Calculated density of states near the Fermi level, distance to the site's neighbours and change in volume per atom for point defects in crystals that contain tungsten

Calculated with LDA in the unnamed plane-wave code, the density of states near the Fermi level, distance to the site's neighbours and change in volume per atom of 7 point defects in crystals that contain tungsten are collected in the table below.

```
crystal   crystal structure                      defect  DOS within 0.4 eV of the Fermi level (states/eV per atom)  mean distance to neighbours (Å)  change in volume (%)
WMoN2                  P3m1   C-doped, cell of 32 atoms                                                       0.35                           2.1373                  0.22
TiWC2                  R-3m   B-doped, cell of 52 atoms                                                       0.33                           2.1715                  0.29
Ta2W2CN3               Cmm2  Hf-doped, cell of 32 atoms                                                       0.13                           2.2262                  0.83
WB                 I4_1/amd                    12.5% Ta                                                       0.30                           2.3499                  0.87
WMo2C3                P-6m2  Hf-doped, cell of 24 atoms                                                       0.29                           2.2505                  1.59
WSiGe                  Cmmm                    12.5% Sn                                                       0.20                           2.7136                  2.02
Nb2VWO8                P2/m  Se-doped, cell of 24 atoms                                                       0.54                           2.4051                  5.07
```

Crystals with a larger change in volume per atom mostly have a larger distance to the site's neighbours as well. One exception is Hf-doped WMo2C3: its change in volume per atom is larger than that of WB with 12.5% Ta (1.59 % against 0.87 %), yet its distance to the site's neighbours is smaller (2.2505 Å against 2.3499 Å). Averaged over the 3 crystals that contain carbon, the distance to the site's neighbours is 2.2161 Å. For the rest it is 2.4015 Å.